This table holds minimum direct gaps of 11 crystals of three elements. None of it is measured. I calculated everything with LAK in VASP 6.6.1. Before computing the values, I relaxed the structures with r2SCAN. The mean atomic mass is not a calculated result. It follows from the formula.

| crystal | minimum direct gap (eV) | mean atomic mass (u) |
|---|---|---|
| NaNbO3 (cubic perovskite) | 2.96 | 32.8 |
| V2WO8 (Cmm2) | 1.91 | 37.6 |
| Sc3InN4 (I4/mmm) | 1.32 | 38.2 |
| LaYO3 (P-3m1) | 4.29 | 55.2 |
| ZrHfO4 (Pmmn) | 4.92 | 55.6 |
| Rb2TeCl6 (Fm-3m) | 3.09 | 56.8 |
| CrBiO3 (R3c) | 2.78 | 61.8 |
| CsAgCl2 (P4/nmm) | 3.31 | 77.9 |
| HfTi3Se8 (P-43m) | 0.43 | 79.5 |
| Cd4Te3Se (P-4m2) | 1.23 | 113.9 |
| TlPbBr3 (Pnma) | 3.30 | 130.3 |

There is no obvious link between the mean atomic mass and the minimum direct gap in these data. Crystals that contain oxygen (5 of them) show a mean minimum direct gap of 3.37 eV. The others show 2.11 eV. ZrHfO4 has the largest minimum direct gap in the table, 4.92 eV. HfTi3Se8 has the smallest, 0.43 eV.